## Gap between filled and empty levels and outward shift of the neighbours calculated for point defects in crystals that contain oxygen

In this example, 10 point defects in crystals that contain oxygen are compared. Their gap between filled and empty levels and outward shift of the neighbours were calculated with PBEsol, using VASP.

```
crystal	crystal structure	defect	gap between filled and empty levels (eV)	mean outward shift of neighbours (Å)
Rb2Sn2O3	R-3m	Rb vacancy (site 2 of 2), cell of 27 atoms	0.0	0.158
Li2ZrTeO6	R3	Zr-on-Te antisite, cell of 40 atoms	0.0	0.130
AlGaCu2O4	P-3m1	Ga-on-Cu antisite, cell of 32 atoms	0.7	0.109
Ge3PbO8	Immm	Ge vacancy (site 2 of 2), cell of 23 atoms	0.0	0.096
ScAlO3	R3c	O vacancy, cell of 39 atoms	1.8	-0.012
AlGaO3	Cm	O vacancy (site 4 of 6), cell of 29 atoms	2.2	-0.043
ZnGa2O4	spinel	Ga-on-Zn antisite, cell of 28 atoms	0.0	-0.058
InCuO2	R-3m	Cu-on-In antisite, cell of 28 atoms	0.2	-0.085
AlGa3GeO8	Cm	O vacancy (site 4 of 8), cell of 25 atoms	2.5	-0.117
CaSO4	Cmcm	O vacancy (site 2 of 2), cell of 35 atoms	5.3	-0.203
```

When the crystals are compared in pairs, the one with the larger outward shift of the neighbours usually has the smaller gap between filled and empty levels. The trend does not hold everywhere. Compared with the Ga-on-Zn antisite in ZnGa2O4, the Ga-on-Cu antisite in AlGaCu2O4 has a larger outward shift of the neighbours (0.109 Å against -0.058 Å), but its gap between filled and empty levels is larger (0.7 eV against 0.0 eV). A further exception is found for the O vacancy in ScAlO3 and the Cu-on-In antisite in InCuO2. The larger outward shift of the neighbours is held by the O vacancy in ScAlO3 (-0.012 Å against -0.085 Å), yet its gap between filled and empty levels is larger: 1.8 eV compared with 0.2 eV for the Cu-on-In antisite in InCuO2. The smallest outward shift of the neighbours in this set, -0.203 Å, belongs to the O vacancy in CaSO4, and the largest outward shift of the neighbours, 0.158 Å, belongs to the Rb vacancy in Rb2Sn2O3.